The ionisation energy, electron affinity and mean nearest-neighbour distance of 10 films that contain nitrogen are listed in the table below. All values were calculated with LDA in SIESTA 5.4.2.

```
crystal             crystal structure                    film  ionisation energy (eV)  electron affinity (eV)  mean nearest-neighbour distance (Å)
ScInN2(110)                    P4/mmm                   9.2 Å                    4.02                   3.824                               2.2007
InN(110)                  zinc blende                   8.8 Å                    5.46                   4.936                               2.1112
ScN(11-20)                   P6_3/mmc                   5.5 Å                    3.18                   2.218                               2.0440
AlGaAsN(11-20)                   P3m1                   7.0 Å                    4.99                   4.001                               2.0077
Al2Ga3N5(110)                       –  8 Å, Al at the surface                    4.69                   4.644                               1.9877
Al2Ga4As3N3(11-20)                  –   8 Å, N at the surface                    4.95                   4.848                               1.9730
ZnSnN2(11-20)                     R3m                   3.4 Å                    5.76                   4.604                               1.9231
Al4PN3(11-20)                    P3m1                   4.9 Å                    5.23                   3.822                               1.8908
ZrSiN2F2(010)                       –   7 Å, F at the surface                    6.07                   3.385                               1.7453
Si3N4(0001)                    P6_3/m                   4.4 Å                    6.00                   4.811                               1.6664
```

Crystals with a higher ionisation energy tend to have a smaller mean nearest-neighbour distance. Counter to the trend, InN(110) shows a mean nearest-neighbour distance of 2.1112 Å, which is larger than the 1.9877 Å found for Al2Ga3N5(110), even though InN(110) has the higher ionisation energy (5.46 eV against 4.69 eV).